The table lists the calculated density of states near the Fermi level and distance to the site's neighbours of 16 point defects in crystals that contain copper. All values were obtained with PBEsol in VASP 6.6.1.

| crystal | crystal structure | defect | DOS within 0.4 eV of the Fermi level (states/eV per atom) | mean distance to neighbours (Å) |
|---|---|---|---|---|
| Al2Cu4Pt | R3m | 25% Cd | 0.363 | 2.899 |
| AlCu3Ag4 | Pmm2 | 6.25% Cd | 0.305 | 2.808 |
| Al4CuRu | R-3m | In-doped, cell of 24 atoms | 0.396 | 2.804 |
| In4CuAg | I422 | Pt-doped, cell of 24 atoms | 0.371 | 2.795 |
| Al5Cu | Cmmm | Li-doped, cell of 36 atoms | 0.354 | 2.789 |
| Al7Cu2Ru5 | P4/mmm | 7.14% Ge | 0.464 | 2.737 |
| AlCu | R-3m | Pd-doped, cell of 32 atoms | 0.320 | 2.693 |
| TiAlCu6 | Pmm2 | Ga-doped, cell of 32 atoms | 0.472 | 2.590 |
| LaCuSi | P6_3/mmc | Ga-doped, cell of 24 atoms | 0.702 | 2.481 |
| TlCu2Se2 | I4/mmm | 25% S | 0.479 | 2.312 |
| Cr4FeCuS8 | F-43m | 6.25% P | 0.561 | 2.290 |
| ZnCuO2 | P3m1 | 11.1% Bi | 0.648 | 2.227 |
| Ba2YCu3O8 | P4/mmm | 6.25% S | 0.552 | 2.151 |
| Ba2LaTaCu2O8 | P4/mmm | In-doped, cell of 28 atoms | 0.100 | 2.081 |
| Ga2CuSiN4 | P-6m2 | Sb-doped, cell of 32 atoms | 0.102 | 2.059 |
| Ba2CuO3 | Immm | 6.67% N | 0.203 | 1.972 |

The density of states near the Fermi level does not follow the distance to the site's neighbours in any clear way for these crystals. Of the crystals listed, Ga-doped LaCuSi has the highest density of states near the Fermi level (0.702 states/eV per atom) and In-doped Ba2LaTaCu2O8 the lowest density of states near the Fermi level (0.100 states/eV per atom).